## Shear modulus, Debye temperature and formation energy of crystals of space group Pm that contain germanium

We calculated the shear modulus, Debye temperature and formation energy of 11 crystals of space group Pm that contain germanium with MACE-MPA-0, running the calculations in MACE 0.3.16. The table gathers the results.

| crystal | shear modulus (GPa) | elastic Debye temperature (K) | formation energy (eV/atom) |
|---|---|---|---|
| HfSi2GeO8 | 147 | 750 | −2.66 |
| SiGe2SnO8 | 127 | 718 | −1.98 |
| PtRu3Si3Ge | 95 | 432 | −0.56 |
| ZrTi3Si2Ge2 | 85 | 509 | −0.73 |
| ZrTi3Si3Ge | 84 | 533 | −0.74 |
| Co6Ni2SiGe3 | 78 | 444 | −0.26 |
| Ni6Pd2Si7Ge | 66 | 447 | −0.48 |
| Si2GeSn3N8 | 49 | 429 | −0.23 |
| Hf5GeN8 | 43 | 303 | −1.33 |
| BaZrAl4Si3Ge | 33 | 353 | −0.21 |
| ZrPd3Si2Ge2 | 29 | 255 | −0.44 |

As a rough rule, crystals with a higher formation energy tend to have a lower shear modulus. The trend breaks for PtRu3Si3Ge and Hf5GeN8: PtRu3Si3Ge has a higher formation energy (−0.56 eV/atom, against −1.33 eV/atom for Hf5GeN8), but the shear modulus of PtRu3Si3Ge is higher, at 95 GPa against 43 GPa.

We can also point to Si2GeSn3N8 and ZrPd3Si2Ge2 as an exception. The values of formation energy are −0.23 eV/atom and −0.44 eV/atom, so Si2GeSn3N8 has the higher formation energy. Its shear modulus, though, is higher than that of ZrPd3Si2Ge2, with 49 GPa against 29 GPa. Start by finding the ends of the range. BaZrAl4Si3Ge has the highest formation energy in the table, −0.21 eV/atom, and HfSi2GeO8 has the lowest formation energy, −2.66 eV/atom.

It is worth remembering that not all of these crystals may be possible to make. Calculations like these cannot tell us that, and some exist only on paper.